# Crystals of space group C2/m: band gaps

Using G0W0@PBE in VASP 6.6.1, we calculated the band gaps of 6 crystals of space group C2/m, and the results are listed below. Before these calculations, the crystal structures were relaxed with LDA. The mean atomic mass is not a calculated result. It follows directly from the formula.

| crystal | mean atomic mass (u) | band gap (eV) |
|---|---|---|
| ZrTi3O8 | 30.23 | 3.4 |
| Ge3SnO8 | 38.72 | 3.5 |
| SiGeSn2O8 | 38.84 | 3.6 |
| ZrHf3O8 | 62.89 | 5.5 |
| HfSi3O8 | 32.56 | 5.7 |
| Si3GeO8 | 23.74 | 6.9 |

For these crystals, mean atomic mass and band gap do not follow each other in any clear way. Of all entries, Si3GeO8 has the largest band gap at 6.9 eV, and ZrTi3O8 has the smallest band gap at 3.4 eV.